# The densities of states near the Fermi level of crystals that contain zirconium

Here the calculated densities of states near the Fermi level are shown for 7 crystals that contain zirconium. The values come from HSE06 calculations carried out in the unnamed code. The calculations start from structures that were relaxed earlier with r2SCAN. The mean atomic mass in the table is not a result of the calculations. It follows directly from the chemical formula.

```
crystal	DOS within 0.2 eV of the Fermi level (states/eV per atom)	mean atomic mass (u)
Y3ZrN4 (Cmmm)	0.1	52
Zr3C (R-3c)	0.6	71
ZrTaVSi6 (P2)	0.2	55
Zr3O (R-3c)	0.3	72
Zr3Ti3SiGe2 (P-62m)	0.4	66
MgZr2Ti (P4/mmm)	0.6	64
YZrN2 (R-3m)	0.2	52
```

Across most of the table, the crystals with a higher mean atomic mass are also the ones with a higher density of states near the Fermi level. This does not hold for Zr3O and MgZr2Ti. Although Zr3O has the higher mean atomic mass of the two (72 u against 64 u), its density of states near the Fermi level is lower, at 0.3 states/eV per atom against 0.6 states/eV per atom.